Below are 7 bismuth-doped crystals with their maximum atomic spin moment and gap between filled and empty levels. All values are calculated: PBE, run in SIESTA. All structures had been relaxed with PBEsol first.

| crystal | crystal structure | defect | max. spin moment of an atom (μB) | gap between filled and empty levels (eV) |
|---|---|---|---|---|
| MgCdTe2 | P-4m2 | Bi-doped, cell of 32 atoms | 0.40 | 0.00 |
| Hg3Te2Br2 | I2_13 | Bi-doped, cell of 28 atoms | 0.30 | 0.08 |
| SiO2 | P4_12_12 | Bi-doped, cell of 24 atoms | 0.29 | 0.51 |
| ZrHfSi2O8 | I-4m2 | Bi-doped, cell of 36 atoms | 0.27 | 0.56 |
| SiGe3O8 | C2/m | Bi-doped, cell of 36 atoms | 0.19 | 0.00 |
| MgZnSn2O6 | R3 | Bi-doped, cell of 40 atoms | 0.16 | 0.00 |
| Zr3HfO8 | Pmm2 | Bi-doped, cell of 24 atoms | 0.16 | 0.05 |

Mean gap between filled and empty levels: 0.36 eV for the 3 crystals that contain silicon, 0.03 eV for the rest. Sorting by gap between filled and empty levels gives no clear order in the maximum atomic spin moment.